**Computed mean nearest-neighbour distance and surface energy across films with (11-20) faces**

The table below lists the mean nearest-neighbour distance and surface energy of 13 films with (11-20) faces, all calculated with SevenNet-l3i5 in SevenNet.

| crystal | crystal structure | film | mean nearest-neighbour distance (Å) | surface energy (J/m²) |
|---|---|---|---|---|
| NaS(11-20) | P6_3/mmc | 4.5 Å | 2.44 | 0.31 |
| AlBN2(11-20) | P3m1 | 8.6 Å | 1.60 | 0.68 |
| TaNbC2(11-20) | R-3m | 7.8 Å | 2.17 | 2.52 |
| CoRu(11-20) | R-3m | 6.4 Å | 2.47 | 2.78 |
| NbWMo(11-20) | P3m1 | 4.5 Å | 2.54 | 2.53 |
| In2SbAs(11-20) | R3m | 4.5 Å | 2.72 | 0.29 |
| NbN(11-20) | WC type | 10.3 Å | 2.17 | 2.75 |
| ZrSiC2(11-20) | R3m | 8.2 Å | 1.95 | 0.90 |
| ZrWN2(11-20) | P-6m2 | 7.3 Å | 2.04 | 0.58 |
| MgZnO2(11-20) | P3m1 | 4.9 Å | 1.93 | 1.13 |
| ScInO3(11-20) | R3c | 10.8 Å | 2.07 | 1.25 |
| CdS(11-20) | NiAs type | 11.5 Å | 2.64 | 0.20 |
| MnFeNi(11-20) | P3m1 | 3.7 Å | 2.31 | 2.20 |

If you compare mean nearest-neighbour distance with surface energy row by row, no consistent trend shows up. Averaged over the 3 crystals that contain niobium, the surface energy is 2.60 J/m². For the remaining crystals it is 1.03 J/m².